**Calculated lattice parameter c and minimum direct gap of crystals of space group C222 that contain oxygen**

For 13 crystals of space group C222 that contain oxygen, the lattice parameter c and minimum direct gap given here were calculated with r2SCAN, using VASP 6.6.1.

```
crystal     c (Å)  minimum direct gap (eV)
MgZn5O6    4.5681                      1.6
HfTi3O8    5.4216                      2.7
ScNb2GaO8  5.4566                      2.5
ScNb2AlO8  5.4814                      2.3
ZrHf2SiO8  5.4876                      4.5
ZrHfTi2O8  5.5066                      2.7
Hf3SnO8    5.6152                      4.9
Zr3HfO8    5.6651                      4.6
TiSi2O6    5.8120                      4.7
HfSi2O6    5.9679                      5.8
ZrSi2O6    5.9993                      5.8
TiGe2O6    6.0812                      4.6
Ti2SnO6    6.4019                      4.1
```

In general, a larger minimum direct gap goes together with a larger lattice parameter c in this set, although the relation is not strict. An exception is Hf3SnO8 compared with Ti2SnO6: its minimum direct gap is larger, 4.9 eV against 4.1 eV, yet its lattice parameter c, 5.6152 Å, is smaller than the 6.4019 Å of Ti2SnO6. For the subset of 4 crystals that contain silicon, the average minimum direct gap amounts to 5.2 eV, whereas the other crystals give an average of 3.3 eV.